The table below lists Debye temperature, elastic constant C44 and volume per atom for 15 crystals of space group I-4 that contain selenium, all calculated with PBEsol in Quantum ESPRESSO.

```
crystal      elastic Debye temperature (K)  C44 (GPa)  volume per atom (Å³)
ZnAlInSe4                           236.40         27                  24.8
Ga2CdSe4                            221.06         31                  25.1
In2CdSe4                            182.65         23                  28.0
AlCuHg2Se4                          198.51         28                  24.8
BPSe4                               250.66         34                  22.2
CaAl2Se4                            227.29         17                  25.2
LiGeBSe4                            235.68         27                  22.1
AlInCdSe4                           211.01         25                  26.4
HgAl2Se4                            219.26         30                  25.2
AlPSe4                              207.69         24                  25.4
GaInCdSe4                           204.92         26                  26.3
AlCd2CuSe4                          228.04         29                  24.5
AlInHgSe4                           186.41         25                  27.0
AlCdCuHgSe4                         211.87         29                  24.6
ZnAl2Se4                            279.73         36                  23.5
```

The Debye temperature and the volume per atom tend to move in opposite directions: where the Debye temperature is higher, the volume per atom is mostly smaller. The tendency does not hold for CaAl2Se4 compared with AlCuHg2Se4. Although the Debye temperature of CaAl2Se4 is higher, at 227.29 K against 198.51 K, its volume per atom of 25.2 Å³ is larger than the 24.8 Å³ of AlCuHg2Se4. A mean volume per atom of 26.5 Å³ holds for the 5 crystals that contain indium, while the rest average 24.3 Å³. For the volume per atom, the extremes are In2CdSe4 (28.0 Å³) and LiGeBSe4 (22.1 Å³).